# Density and volume per atom computed for crystals that contain gallium

For 9 crystals that contain gallium, the table reports density and volume per atom as obtained from calculations with PBEsol. These calculations were carried out in VASP 6.6.1. The mean atomic mass is included for reference. It is obtained from the formula rather than computed. Such results say nothing about whether each crystal can actually be made. Some of the crystals have so far been described only on paper.

| crystal | density (g/cm³) | volume per atom (Å³) | mean atomic mass (u) |
|---|---|---|---|
| GaIn3Bi3As (Pmm2) | 6.9 | 33.748 | 139.5 |
| Cs2KGaCl6 (F-43m) | 2.9 | 33.489 | 58.7 |
| Ga4Sb3As (Cm) | 5.5 | 27.031 | 89.9 |
| Al2Ga2SbP3 (P3m1) | 3.8 | 22.271 | 51.0 |
| Al5Ga2InAs6N2 (Pm) | 4.6 | 19.558 | 54.2 |
| AlGaB2As4 (Pmm2) | 4.7 | 18.303 | 52.3 |
| Ga4AsN3 (Amm2) | 5.9 | 13.908 | 49.5 |
| Ga4NiCu4Pd (P4mm) | 8.9 | 12.973 | 69.8 |
| Sc3Ga2InN6 (C2/m) | 6.0 | 10.854 | 39.4 |

- The data show a tendency for the volume per atom and the mean atomic mass to move together. A crystal with a larger volume per atom mostly has a higher mean atomic mass.
- One exception concerns Al2Ga2SbP3 and Ga4NiCu4Pd. Of the two, Al2Ga2SbP3 has the larger volume per atom, at 22.271 Å³ compared with 12.973 Å³. Its mean atomic mass of 51.0 u is nevertheless lower than the 69.8 u found for Ga4NiCu4Pd.
- A similar volume per atom does not imply a similar mean atomic mass. GaIn3Bi3As and Cs2KGaCl6 have volumes per atom of 33.748 Å³ and 33.489 Å³ but mean atomic masses of 139.5 u and 58.7 u.